For 21 point defects in crystals that contain scandium, the defect formation energy, outward shift of the neighbours and maximum shift of a host atom were calculated with SevenNet-0 using SevenNet 0.13.0, and the results are collected in the table.

\begin{tabular}{lrrrrr}
\hline
crystal & crystal structure & defect & defect formation energy (eV) & mean outward shift of neighbours (Å) & max. shift of a host atom (Å) \\
\hline
ScGaN2 & Cm & Sc-on-Ga antisite, +1\% biaxial strain in the (11-20) plane, cell of 32 atoms & -2.8 & 0.102 & 0.136 \\
ScZn3AlO6 & R3m & Al-on-Zn antisite (site 2 of 3), cell of 33 atoms & -2.7 & -0.184 & 0.257 \\
Y2ScInN4 & R3m & Sc-on-Y antisite (site 2 of 2), cell of 32 atoms & -0.4 & -0.079 & 0.101 \\
ScZrHg6 & P-6m2 & Zr-on-Hg antisite (site 1 of 2), cell of 24 atoms & -0.1 & -0.022 & 0.237 \\
YSc2Ga2N5 & R-3m & Y-on-Sc antisite, cell of 30 atoms & 0.8 & 0.086 & 0.109 \\
ScInCo6N2 & P4/mmm & N vacancy, cell of 39 atoms & 1.3 & -0.025 & 0.191 \\
ScAlN2 & R-3m & Al-on-Sc antisite, cell of 28 atoms & 1.7 & -0.100 & 0.104 \\
NaScO2 & R-3m & Na vacancy, cell of 27 atoms & 3.1 & 0.068 & 0.069 \\
Sc2AlBiO6 & R3 & Bi vacancy, cell of 39 atoms & 3.2 & 0.015 & 0.311 \\
YSc3InN5 & Cm & N vacancy (next to 1 In and 5 Sc), cell of 29 atoms & 3.5 & 0.064 & 0.269 \\
Sc3InN4 & R-3m & N vacancy (next to 6 Sc), cell of 31 atoms & 3.9 & 0.080 & 0.091 \\
ScNb2InO8 & P2 & O vacancy (next to 1 In, 1 Nb and 1 Sc), cell of 23 atoms & 4.9 & -0.125 & 0.928 \\
Sc4In3N7 & R3m & Sc vacancy (site 3 of 4), cell of 41 atoms & 6.1 & 0.170 & 0.177 \\
La2ScAlO6 & R-3 & O vacancy, cell of 29 atoms & 6.7 & 0.003 & 0.281 \\
Sc5InN6 & P-3m1 & Sc vacancy (site 1 of 3), cell of 35 atoms & 7.1 & 0.166 & 0.172 \\
ScN & rock salt & Sc vacancy, cell of 53 atoms & 7.4 & 0.144 & 0.144 \\
Sc8Al2GaInN12 & P-1 & Sc vacancy (site 1 of 4), cell of 23 atoms & 8.0 & 0.130 & 0.143 \\
ScAl3O6 & R3 & Sc vacancy, cell of 39 atoms & 11.9 & 0.134 & 0.224 \\
Sc2AlGaO6 & R3 & Al vacancy, cell of 39 atoms & 12.0 & 0.242 & 0.270 \\
ScGa2InO6 & R3 & Sc vacancy, cell of 39 atoms & 12.6 & 0.164 & 0.216 \\
LuScB2O6 & R-3 & Sc vacancy, cell of 39 atoms & 13.7 & 0.172 & 0.191 \\
\hline
\end{tabular}

Of the crystals in the table, the Al vacancy in Sc2AlGaO6 had the largest outward shift of the neighbours, at 0.242 Å, and the Al-on-Zn antisite in ScZn3AlO6 the smallest outward shift of the neighbours, at −0.184 Å. A larger outward shift of the neighbours tended to go with a higher defect formation energy in this set. The tendency did not hold for the Sc-on-Ga antisite in ScGaN2 and the O vacancy in ScNb2InO8. Although the outward shift of the neighbours of the Sc-on-Ga antisite in ScGaN2 was larger (0.102 Å, compared with −0.125 Å), its defect formation energy came out lower (−2.8 eV, compared with 4.9 eV). Although their outward shift of the neighbours was almost equal, at 0.170 Å for the Sc vacancy in Sc4In3N7 and 0.172 Å for the Sc vacancy in LuScB2O6, the defect formation energy differed clearly, with 6.1 eV for the Sc vacancy in Sc4In3N7 and 13.7 eV for the Sc vacancy in LuScB2O6. Each defect was neutral, and its energy was calculated for exchange of atoms with the pure elements.